### Computed band gap and ionisation energy of selected films with (11-20) faces that contain carbon

Using PBE0@PBE as implemented in GPAW, the band gap and ionisation energy of 6 films with (11-20) faces that contain carbon were calculated. The results are shown below. The calculations start from structures that had been relaxed beforehand with r2SCAN.

| crystal | crystal structure | film | band gap (eV) | ionisation energy (eV) |
|---|---|---|---|---|
| Ba2Li2CS(11-20) | P-6m2 | 8.3 Å | 1.005 | 2.933 |
| Cs2PtC2(11-20) | P-3m1 | 8.6 Å | 2.072 | 3.211 |
| ZrSiC2(11-20) | R3m | 9.9 Å | 2.149 | 4.336 |
| HfSiC2(11-20) | R3m | 9.9 Å | 2.192 | 4.512 |
| CaCN2(11-20) | R-3m | 5.6 Å | 4.185 | 5.220 |
| BaMgC2O6(11-20) | R-3m | 10.1 Å | 6.724 | 8.333 |

When the crystals are ranked by band gap and by ionisation energy, the two rankings agree completely. The ionisation energy ranges from 2.933 eV for Ba2Li2CS(11-20) to 8.333 eV for BaMgC2O6(11-20).